**Computed elastic constant C33, mean nearest-neighbour distance and elastic constant C44 for crystals of space group P4/mmm**

Here we collect elastic constant C33, mean nearest-neighbour distance and elastic constant C44 of 9 crystals of space group P4/mmm, each value calculated with WC using SIESTA.

| crystal | C33 (GPa) | mean nearest-neighbour distance (Å) | C44 (GPa) |
|---|---|---|---|
| CsPbBr2Cl | 58.48 | 3.122 | 5 |
| Cs2AuBiBr6 | 43.41 | 3.001 | 5 |
| Mg3BN3 | 267.64 | 1.776 | 23 |
| Y2ZnRh | 119.29 | 2.967 | 37 |
| CaCuO2 | 193.43 | 2.061 | 44 |
| CaFeO2 | 171.95 | 2.049 | 60 |
| Cd2Rh | 186.26 | 2.714 | 60 |
| ScInN2 | 299.54 | 2.290 | 131 |
| YScN2 | 386.73 | 2.343 | 143 |

Among these crystals, YScN2 shows the highest elastic constant C33 (386.73 GPa), while Cs2AuBiBr6 shows the lowest (43.41 GPa). The elastic constant C44 and the elastic constant C33 tend to rise together here: a higher elastic constant C44 usually comes with a higher elastic constant C33. Not every pair follows the pattern. For CaFeO2 and Mg3BN3, the elastic constants C44 are 60 GPa and 23 GPa, so CaFeO2 has the higher elastic constant C44, yet the elastic constants C33 are 171.95 GPa and 267.64 GPa, and the elastic constant C33 of CaFeO2 is the lower one.